Table of density of states near the Fermi level and outward shift of the neighbours, point defects in crystals that contain vanadium

For 8 point defects in crystals that contain vanadium, the density of states near the Fermi level and outward shift of the neighbours were calculated with PBEsol in Quantum ESPRESSO. The values are given below.

\begin{tabular}{lrrrr}
\hline
crystal & crystal structure & defect & DOS within 0.4 eV of the Fermi level (states/eV per atom) & mean outward shift of neighbours (Å) \\
\hline
NbVC2 & R-3m & Nb vacancy, cell of 27 atoms & 0.4 & -0.007 \\
TaNbVC3 & P3m1 & Ta-on-Nb antisite, cell of 24 atoms & 0.4 & -0.010 \\
Nb2VCN2 & I4/mmm & Nb-on-V antisite, cell of 30 atoms & 0.5 & 0.049 \\
VC & rock salt & C vacancy, cell of 31 atoms & 0.5 & 0.135 \\
VO2 & P4\_2/mnm & O vacancy, cell of 23 atoms & 0.6 & 0.326 \\
VAlFe2 & Heusler & V-on-Al antisite, cell of 32 atoms & 0.9 & -0.039 \\
V13Ni3 & P4/mmm & Ni vacancy (site 2 of 3), cell of 31 atoms & 1.2 & -0.125 \\
V3Si & Pm-3n & Si vacancy, cell of 31 atoms & 1.3 & 0.030 \\
\hline
\end{tabular}

Sorting by the outward shift of the neighbours gives no clear ordering of the density of states near the Fermi level. The largest outward shift of the neighbours in the table is found for the O vacancy in VO2 (0.326 Å), the smallest for the Ni vacancy in V13Ni3 (-0.125 Å).